# Computed maximum zone-centre phonon frequency without LO shift and elastic constant C12 for crystals of space group P3m1

The following table summarizes the maximum zone-centre phonon frequency without LO shift and elastic constant C12 of 13 crystals of space group P3m1, as calculated with UPET at the PET-OMat-S level.

| crystal | max. phonon at Γ, no LO shift (cm⁻¹) | C12 (GPa) |
|---|---|---|
| Ta2W4CN5 | 680.9 | 261 |
| NiPt2Rh | 248.9 | 168 |
| Al4Pt2Ru2Mo | 315.8 | 146 |
| Co2RhRu | 272.4 | 145 |
| TaV2SiC2 | 667.4 | 122 |
| Al6SbN5 | 796.2 | 109 |
| Al2GaSb2N | 684.1 | 100 |
| Ta3NbAl8 | 546.9 | 80 |
| Al2GaAs2N | 661.8 | 58 |
| Si3C | 685.9 | 46 |
| Mg6TeSe4S | 358.6 | 32 |
| InB2AsP2 | 709.2 | 31 |
| K3NaAg8 | 152.3 | 25 |

The highest maximum zone-centre phonon frequency without LO shift in the table is found for Al6SbN5 (796.2 cm⁻¹), and the lowest for K3NaAg8 (152.3 cm⁻¹). The maximum zone-centre phonon frequency without LO shift does not vary in any systematic way with the elastic constant C12 for these crystals. For the 4 crystals that contain nitrogen, the maximum zone-centre phonon frequency without LO shift averages 705.8 cm⁻¹, against 439.7 cm⁻¹ for all other entries.